The table below lists the minimum direct gap and mean nearest-neighbour distance of 8 crystals that contain mercury, all calculated with HSE06 in VASP 6.6.1.

| crystal | structure | minimum direct gap (eV) | mean nearest-neighbour distance (Å) |
|---|---|---|---|
| MgHgTe2 | I-42d | 1.6 | 2.81 |
| MgHgSe2 | I-42d | 1.7 | 2.60 |
| HgS | wurtzite | 0.5 | 2.56 |
| MgHgS2 | I-42d | 2.3 | 2.48 |
| Mg5HgSe2S4 | P3m1 | 2.2 | 2.48 |
| ZnHgS2 | R3m | 1.4 | 2.40 |
| NaAlHg2S4 | I-42m | 2.1 | 2.39 |
| Mg5HgO6 | P-6m2 | 1.1 | 2.06 |

The minimum direct gap ranges from 0.5 eV for HgS up to 2.3 eV for MgHgS2. In this set of crystals, knowing the minimum direct gap tells us little about the mean nearest-neighbour distance. The minimum direct gap decreases steadily through the series MgHgS2 2.3 eV, MgHgSe2 1.7 eV, MgHgTe2 1.6 eV, in which one element descends its group of the periodic table.